**Results for single layers: minimum direct gap, ionisation energy and electron affinity**

Values of minimum direct gap, ionisation energy and electron affinity for 16 single layers are given below. They were calculated with PySCF at the LDA level. Before these calculations, all structures had been relaxed with r2SCAN+D3(BJ).

```
crystal      minimum direct gap (eV)  ionisation energy (eV)  electron affinity (eV)
ZnI2                           2.727                   6.139                     3.5
Sb2Te3                         0.908                   5.212                     4.5
BiI3                           2.564                   6.606                     4.2
BiSbTe3                        1.003                   5.384                     4.6
W2MoS6                         1.711                   6.024                     4.3
ZrPtSn2Se8                     0.371                   5.891                     5.6
ZrS2                           1.568                   6.698                     5.6
WS3                            1.223                   5.729                     4.5
AgSbP2Se6                      1.361                   5.661                     4.4
GaSe                           1.984                   5.991                     4.1
PbI2                           2.756                   6.615                     4.2
As2S3                          2.389                   5.792                     3.6
SnS2                           1.791                   6.976                     5.5
WMoS4                          1.774                   5.821                     4.1
Sb2S3                          1.293                   5.564                     4.4
BiSb3Te3Se3                    0.881                   5.354                     4.8
```

PbI2 and ZrPtSn2Se8 mark the two ends of the minimum direct gap range. The value is 2.756 eV for PbI2 and 0.371 eV for ZrPtSn2Se8. In most cases, the crystal with the larger electron affinity has the smaller minimum direct gap. ZrS2 and Sb2Te3 go against this tendency. ZrS2 has the larger electron affinity of the two (5.6 eV against 4.5 eV). Yet its minimum direct gap is larger: 1.568 eV against 0.908 eV. Splitting the table, the 3 crystals that contain iodine average 2.682 eV in minimum direct gap. The others average 1.404 eV.